On the electron affinity and band gap of films with (001) faces that contain oxygen

The table below collects the electron affinity and band gap of 10 films with (001) faces that contain oxygen, all of which were calculated with PBEsol in SIESTA. Structural relaxation had been performed earlier with PBE, and the resulting crystal structures were used as they were.

```
crystal	crystal structure	film	electron affinity (eV)	band gap (eV)
Al4GeO8(001)	C2/m	22.9 Å	4.92	1.78
HfSnO4(001)	P2_1/c	10.8 Å	4.49	2.08
SiO2(001)	P4_2/mnm	8.1 Å	4.66	2.17
LuNbO4(001)	P2_1	5.3 Å	1.38	2.38
Y2HfO5(001)	Cmcm	5.4 Å	0.96	2.92
HfGeO4(001)	I4_1/a	5.3 Å	4.08	3.16
PbSeO3(001)	P2_1/m	6.4 Å	2.22	3.70
ZnWO4(001)	P2/c	5.0 Å	3.90	3.77
CaWO4(001)	I4_1/a	11.5 Å	3.62	3.82
Li2CO3(001)	C2/c	5.8 Å	0.88	5.21
```

Looking across the table, the electron affinity is mostly smaller where the band gap is larger, even if this does not hold for every pair of crystals. The comparison between ZnWO4(001) and LuNbO4(001) does not fit this picture. The band gap of ZnWO4(001) is 3.77 eV, larger than the 2.38 eV of LuNbO4(001), but the electron affinity of ZnWO4(001) is larger, at 3.90 eV compared with 1.38 eV. Likewise, CaWO4(001) has a larger band gap than Y2HfO5(001), with 3.82 eV as opposed to 2.92 eV, but its electron affinity is larger: 3.62 eV for CaWO4(001) and 0.96 eV for Y2HfO5(001).